I ran PBE calculations in VASP 6.6.1 for 10 films that contain gallium, and the table collects the resulting surface energy and minimum direct gap.

| crystal | crystal structure | film | surface energy (J/m²) | minimum direct gap (eV) |
|---|---|---|---|---|
| Al3GaSb2P2(11-20) | R3m | 4.2 Å | 0.418 | 1.83 |
| AlGa4As5(11-20) | R3m | 8.1 Å | 0.581 | 1.25 |
| GaInAs2(11-20) | P3m1 | 8.4 Å | 0.373 | 1.11 |
| GaInSbP(11-20) | P3m1 | 8.5 Å | 0.163 | 0.93 |
| GaIn4P5(11-20) | R3m | 6.2 Å | 0.616 | 0.91 |
| Ga3InSb4(11-20) | R3m | 8.9 Å | 0.377 | 0.79 |
| AlGa3Bi2As2(010) | Cm | 8.6 Å | 0.369 | 0.72 |
| GaIn4Sb3As2(11-20) | R3m | 6.8 Å | 0.354 | 0.63 |
| GaInSe3(11-20) | R3c | 13.6 Å | −0.182 | 0.58 |
| Al2Ga2InAs5(11-20) | R3m | 6.2 Å | 0.601 | 0.56 |

There is no obvious pattern connecting the minimum direct gap with the surface energy in this set. If I sort the table by surface energy, GaIn4P5(11-20) comes out on top at 0.616 J/m² and GaInSe3(11-20) at the bottom at −0.182 J/m². The 4 crystals that contain aluminium have a mean surface energy of 0.492 J/m², the others one of 0.283 J/m².